I computed the densities of states near the Fermi level for 9 crystals of space group Cm with SCAN, using VASP, and collect the results in the following table. The structures used here had already been relaxed with r2SCAN. The column of mean atomic mass needs no calculation, since the formula determines it.

```
crystal	DOS within 0.2 eV of the Fermi level (states/eV per atom)	mean atomic mass (u)
Ta5WN3	0.435	125.6
HfWN	0.298	125.4
SiGe3Pb2	0.098	110.1
MgGe2SnSb4	0.361	96.9
ZrWN	0.325	96.4
TiWN	0.344	81.9
NbMoAs4	0.470	81.4
CrFeCo2N4	0.679	35.2
Si5C3	0.100	22.1
```

In this table I find no clear relation between the mean atomic mass and the density of states near the Fermi level. When I follow one element down its group, the density of states near the Fermi level decreases without exception: TiWN 0.344 states/eV per atom, ZrWN 0.325 states/eV per atom, HfWN 0.298 states/eV per atom.